### Calculated volume per atom and net spin moment per atom of crystals of three elements

The table below lists the volume per atom and net spin moment per atom of 8 crystals of three elements, calculated at the RPBE level with GPAW.

| crystal | structure | volume per atom (Å³) | net moment per atom (μB) |
|---|---|---|---|
| HfRuN2 | P4/mmm | 11.2 | 0.126 |
| HfCoSi | half-Heusler | 16.6 | 0.282 |
| Mn2TeO | P3m1 | 20.4 | 2.200 |
| MnNiGe | P6_3/mmc | 13.1 | 1.042 |
| TiInAs2 | P3m1 | 27.9 | 0.235 |
| BaCr2As2 | I4/mmm | 22.9 | 0.000 |
| Co2AgSn | F-43m | 15.7 | 0.747 |
| LaMn2Si2 | I4/mmm | 17.6 | 0.759 |

The net spin moment per atom ranges from 0.000 μB for BaCr2As2 to 2.200 μB for Mn2TeO. Within this table, the net spin moment per atom and the volume per atom show no clear relation to each other.